**A survey of mean nearest-neighbour distance and density in crystals that contain nitrogen**

The table below lists the calculated mean nearest-neighbour distance and density of 10 crystals that contain nitrogen, obtained with LDA in SIESTA. The mean atomic mass in the table requires no calculation, since it follows from the formula.

| crystal | structure | mean nearest-neighbour distance (Å) | density (g/cm³) | mean atomic mass (u) |
|---|---|---|---|---|
| In5As3N2 | C2 | 2.304 | 6.3 | 82.7 |
| HfNbCN | R3m | 2.220 | 11.1 | 74.4 |
| ScHfN2 | P4/mmm | 2.217 | 9.5 | 62.9 |
| Pt2NCl | P-4m2 | 2.111 | 12.5 | 109.9 |
| ZrHfTi4N6 | C2 | 2.110 | 7.6 | 45.4 |
| ZrRu3N4 | C2/m | 2.095 | 9.5 | 56.3 |
| Al2AsN | P-4m2 | 2.070 | 3.9 | 35.7 |
| Ge3N4 | Fd-3m | 1.927 | 6.5 | 39.1 |
| B2SbN | P-6m2 | 1.918 | 4.5 | 39.3 |
| B2AsN | P-4m2 | 1.762 | 4.9 | 27.6 |

There is a general trend for the mean nearest-neighbour distance to be larger where the mean atomic mass is higher. Not every crystal follows this pattern. Compare Pt2NCl and HfNbCN, whose mean atomic mass values are 109.9 u and 74.4 u, respectively. Although the mean atomic mass of Pt2NCl is higher, its mean nearest-neighbour distance (2.111 Å) is smaller than that of HfNbCN (2.220 Å). Of all entries, In5As3N2 shows the largest mean nearest-neighbour distance, 2.304 Å, and B2AsN the smallest, 1.762 Å.